Crystals that contain tungsten: density and volume per atom

For 7 crystals that contain tungsten, the table gives the density and volume per atom. The calculations used PBEsol as implemented in VASP. The column for mean atomic mass is derived from the formula alone.

```
crystal  structure  mean atomic mass (u)  density (g/cm³)  volume per atom (Å³)
WSeO6         P4cc                 44.85              5.9                12.525
RbW2O6       Fd-3m                 61.02              6.6                15.283
Y2WO6         Ccce                 50.85              6.7                12.635
AlCoCuW       P4mm                 83.33             11.0                12.559
AlW           P3m1                105.41             11.2                15.582
VW2CN2        P3m1                 76.44             13.1                 9.677
Co3IrW2       R-3m                122.78             16.2                12.549
```

Where the mean atomic mass is higher, the density is usually higher too. An exception is RbW2O6. Its mean atomic mass is higher than that of Y2WO6 (61.02 u against 50.85 u), but its density is lower: 6.6 g/cm³ against 6.7 g/cm³.